Overview of effective electron mass, volume per atom and band gap in crystals of space group I-4

For 11 crystals of space group I-4, the table gives the effective electron mass, volume per atom and band gap calculated with LAK in VASP 6.6.1.

```
crystal     electron mass (mₑ)  volume per atom (Å³)  band gap (eV)
LiAgB2S4                 0.470                15.982           2.72
SiGeO4                   0.509                15.412           5.32
AlGaCdSe4                0.200                27.212           2.37
BeSO4                    0.566                11.484           7.79
K2BaGeO4                 0.435                20.404           3.20
BeSeO4                   0.665                12.854           5.13
WMoPb2O8                 1.217                15.309           3.36
MgZnGe2As4               0.075                24.671           0.91
SnSiO4                   0.537                17.871           3.94
BeTeO4                   0.602                14.880           3.54
Sr2WTeO8                 0.962                15.052           3.87
```

Where the volume per atom is larger, the effective electron mass tends to be smaller. WMoPb2O8 and BeSO4 go against this tendency. The volume per atom of WMoPb2O8 is larger (15.309 Å³ against 11.484 Å³), but its effective electron mass is larger (1.217 mₑ against 0.566 mₑ). Of all entries, AlGaCdSe4 has the largest volume per atom, at 27.212 Å³, and BeSO4 the smallest, at 11.484 Å³.